Progress table: density and volume per atom of crystals of space group P3m1

In this round I calculated density and volume per atom for 9 crystals of space group P3m1 using VASP 6.6.1 with r2SCAN, and I list the values here. The mean atomic mass column is taken from the formulas and not from any of the runs.

| crystal | density (g/cm³) | mean atomic mass (u) | volume per atom (Å³) |
|---|---|---|---|
| In5Tl3Te4 | 7.01 | 141.47 | 33.50 |
| ZrSi2GeO8 | 2.30 | 29.00 | 20.90 |
| K3NaTeSeO8 | 3.40 | 33.92 | 16.57 |
| Al3CoNi | 4.92 | 39.71 | 13.40 |
| ZrHfSiN3 | 9.00 | 56.64 | 10.45 |
| Ti3SiGe4 | 3.94 | 57.78 | 24.37 |
| Zn2Cd2TeS3 | 4.87 | 72.42 | 24.68 |
| Ti3SiO8 | 1.86 | 24.97 | 22.33 |
| Mn4Hg2SeS5 | 4.94 | 71.68 | 24.12 |

Of the crystals in the table, In5Tl3Te4 has the largest volume per atom (33.50 Å³) and ZrHfSiN3 the smallest volume per atom (10.45 Å³). I see a general tendency for a higher mean atomic mass to go with a larger volume per atom. The trend does not hold for ZrHfSiN3 and Ti3SiO8. Although the mean atomic mass of ZrHfSiN3 is higher (56.64 u compared with 24.97 u), its volume per atom of 10.45 Å³ is smaller than the 22.33 Å³ of Ti3SiO8.

These results do not establish that all of the crystals can be made. Some of them exist so far only on paper.